## Crystals of space group R-3m: Poisson's ratio, transverse speed of sound, bulk modulus and elastic constant C33

Here you find 8 crystals of space group R-3m with their Poisson's ratio, transverse speed of sound, bulk modulus and elastic constant C33, all calculated with PET-OMAD-S using UPET.

| crystal | Poisson's ratio | transverse speed of sound (km/s) | bulk modulus (GPa) | C33 (GPa) |
|---|---|---|---|---|
| Ta2VMoC4 | 0.2755 | 3.8 | 306.57 | 461.57 |
| TaW3 | 0.3335 | 2.3 | 264.25 | 394.22 |
| GaAuO2 | 0.3362 | 2.4 | 166.67 | 437.13 |
| Ni3Pb2O2 | 0.2764 | 1.9 | 67.50 | 86.52 |
| Ni3Pb2S2 | 0.3369 | 1.6 | 66.39 | 101.65 |
| Ni3Pb2Se2 | 0.3266 | 1.6 | 62.34 | 96.30 |
| CsLaS2 | 0.3038 | 2.0 | 38.69 | 71.86 |
| NaPt2S3 | 0.3008 | 1.5 | 36.26 | 36.41 |

Of all entries, Ta2VMoC4 has the highest transverse speed of sound, at 3.8 km/s, and NaPt2S3 the lowest, at 1.5 km/s. Crystals with a higher transverse speed of sound mostly have a higher bulk modulus as well.

Compare CsLaS2 with Ni3Pb2S2: with transverse speed of sound values of 2.0 km/s and 1.6 km/s, the transverse speed of sound of CsLaS2 is higher. Its bulk modulus, however, is lower, at 38.69 GPa against 66.39 GPa. The 3 crystals that contain lead have a mean transverse speed of sound of 1.7 km/s. For the others the mean is 2.4 km/s.